The table lists the band gap and electron affinity of 9 sheets that contain germanium, calculated at the PBE level with GPAW. Structural relaxation preceded the present calculations and was carried out with rev-vdW-DF2.

```
crystal                   form  band gap (eV)  electron affinity (eV)
GeC         parallel, C over C            1.5                     3.2
GePbS3            single layer            2.2                     3.4
GeS                   3 layers            1.4                     3.5
GeI2                  4 layers            2.0                     3.8
TiGeO3                2 layers            1.4                     3.9
GeBi2Te4  parallel, Te over Te            1.0                     3.9
Ge2PBr            single layer            1.2                     4.3
Ge2NCl                2 layers            0.9                     4.4
Sc2Ge2S5              2 layers            1.0                     5.0
```

- The largest band gap in the table, 2.2 eV, belongs to GePbS3, and the smallest, 0.9 eV, to Ge2NCl.
- Crystals with a larger electron affinity tend to have a smaller band gap.
- One departure from the trend concerns Ge2PBr and GeBi2Te4: the electron affinity of Ge2PBr is larger (4.3 eV versus 3.9 eV), yet its band gap (1.2 eV) is larger than that of GeBi2Te4 (1.0 eV).